The table lists the band gap, electron affinity and ionisation energy of 7 sheets that contain sulfur. All values were calculated with PBE+D3(BJ) in VASP. Before these calculations, the structures were relaxed with PBE.

```
crystal       band gap (eV)  electron affinity (eV)  ionisation energy (eV)
Bi2S2O                 1.01                    4.16                     5.2
Sb2S3                  1.21                    4.28                     5.5
Ga2In2Te2SeS           1.22                    4.32                     5.5
In4Te2SeS              1.25                    4.40                     5.7
GaIn3Te2SeS            1.26                    4.40                     5.7
Bi2S3                  1.38                    4.48                     5.9
Al2SeS                 2.02                    3.95                     6.0
```

In most cases, a higher ionisation energy goes with a larger band gap. The ionisation energy of Al2SeS is 6.0 eV, the highest in the table. The ionisation energy of Bi2S2O is 5.2 eV, the lowest.